Point defects in crystals that contain oxygen: maximum gap near the Fermi level and maximum atomic spin moment

The maximum gap near the Fermi level and maximum atomic spin moment below were calculated for 14 point defects in crystals that contain oxygen with HSE06, using VASP 6.6.1.

| crystal | crystal structure | defect | max. gap near the Fermi level (eV) | max. spin moment of an atom (μB) |
|---|---|---|---|---|
| SiO2 | rutile | 6.25% H | 4.84 | 0.21 |
| TaBiO4 | P-1 | Hf-doped, cell of 24 atoms | 2.83 | 0.22 |
| TaGaO4 | P2/c | P-doped, cell of 24 atoms | 1.55 | 0.30 |
| Sr2SnO4 | Cmce | P-doped, cell of 28 atoms | 1.37 | 0.31 |
| LuVO4 | I4_1/amd | 12.5% P | 1.53 | 0.35 |
| Mg2V2O7 | C2/m | P-doped, cell of 33 atoms | 1.61 | 0.35 |
| AlCuO2 | P6_3/mmc | Pt-doped, cell of 32 atoms | 1.19 | 0.39 |
| CaTa4O11 | P6_322 | Hf-doped, cell of 32 atoms | 2.94 | 0.41 |
| Ta3NbO10 | P1 | Ta vacancy (site 1 of 3), cell of 27 atoms | 3.54 | 0.44 |
| ZrO2 | Pca2_1 | Ag-doped, cell of 24 atoms | 2.82 | 0.44 |
| HfO2 | P4_2/nmc | 25% V | 2.67 | 0.96 |
| Ta2O5 | Pmmn | 25% Mn | 1.08 | 2.82 |
| SnO2 | Pbcn | 12.5% Mn | 3.39 | 2.99 |
| Y2Si2O7 | C2/m | Fe-doped, cell of 33 atoms | 2.09 | 3.38 |

The maximum atomic spin moment does not follow the maximum gap near the Fermi level in any clear way.